# Volume per atom, formation energy and density computed for crystals of two elements

We calculated the volume per atom, formation energy and density of 11 crystals of two elements with optB88-vdW, using VASP, and the results are collected in the following table.

\begin{tabular}{lrrrr}
\hline
crystal & structure & volume per atom (Å³) & formation energy (eV/atom) & density (g/cm³) \\
\hline
IrMo & Pmma & 15.06 & -0.351 & 15.89 \\
Ag5Pt3 & R-3m & 16.67 & -0.033 & 14.01 \\
Th2In & I4/mcm & 30.68 & -0.205 & 10.44 \\
Ga2Pt & antifluorite & 18.13 & -0.555 & 10.21 \\
MoN & P6\_3/mmc & 10.15 & -0.594 & 8.99 \\
In3Rh & Cu3Au type & 20.68 & 0.087 & 8.98 \\
HfSe2 & Pa-3 & 23.93 & -1.092 & 7.78 \\
ZrTe & WC type & 24.41 & -0.909 & 7.44 \\
CoGe2 & fluorite & 15.24 & -0.106 & 7.42 \\
CdS & WC type & 21.38 & -0.457 & 5.61 \\
SiGe3 & P3m1 & 23.20 & 0.029 & 4.40 \\
\hline
\end{tabular}

The formation energy is highest for In3Rh (0.087 eV/atom) and lowest for HfSe2 (−1.092 eV/atom). The volume per atom and the formation energy appear to be unrelated in this table.